# Crystals that contain antimony: calculated mean nearest-neighbour distance and isotopically pure lattice thermal conductivity at 300 K

I ran PET-OMAD-S calculations in UPET 0.3.1 for 10 crystals that contain antimony and collected their mean nearest-neighbour distance and isotopically pure lattice thermal conductivity at 300 K in the table below. I derived the mean atomic mass from each formula. It is not an output of the calculations.

```
crystal             mean atomic mass (u)  mean nearest-neighbour distance (Å)  lattice thermal conductivity at 300 K, single isotopes (W/(m K))
Al6Sb2AsP3 (P3m1)                   47.8                               2.4319                                                              19.7
Al3Sb2As (P3m1)                     66.6                               2.5618                                                              27.4
Ga6Sb2AsP3 (P3m1)                   69.1                               2.4168                                                              14.1
AlGaSbAs (R3m)                      73.3                               2.5056                                                              21.7
Al2In2SbAs3 (Amm2)                  78.8                               2.5427                                                              11.3
Ga5Sb3As2 (Imm2)                    86.4                               2.5177                                                              16.0
Ga4Sb3As (P3m1)                     89.9                               2.5712                                                              15.2
In6Sb2AsP3 (P3m1)                   91.7                               2.6075                                                               6.2
AlGa2In2Sb5 (R3m)                  100.5                               2.6861                                                               9.3
InSb (zinc blende)                 118.3                               2.8219                                                              14.0
```

Of all entries, Al3Sb2As shows the highest isotopically pure lattice thermal conductivity at 300 K (27.4 W/(m K)), while In6Sb2AsP3 shows the lowest isotopically pure lattice thermal conductivity at 300 K (6.2 W/(m K)). The data show an inverse link between isotopically pure lattice thermal conductivity at 300 K and mean atomic mass, although some crystals may not follow it. An example against the trend: Ga5Sb3As2 has a higher isotopically pure lattice thermal conductivity at 300 K than Ga6Sb2AsP3, 16.0 W/(m K) compared with 14.1 W/(m K), and still a higher mean atomic mass, 86.4 u compared with 69.1 u. A further counterexample is Ga4Sb3As compared with Al2In2SbAs3. The isotopically pure lattice thermal conductivity at 300 K of Ga4Sb3As is higher (15.2 W/(m K) vs. 11.3 W/(m K)), while its mean atomic mass of 89.9 u is higher than the 78.8 u I computed for Al2In2SbAs3. A close match in isotopically pure lattice thermal conductivity at 300 K does not mean a close match in mean atomic mass. Ga6Sb2AsP3 (14.1 W/(m K)) and InSb (14.0 W/(m K)) show this, with mean atomic masses of 69.1 u and 118.3 u. Averaged over the 4 crystals that contain indium, the isotopically pure lattice thermal conductivity at 300 K is 10.2 W/(m K), against 19.0 W/(m K) for the rest.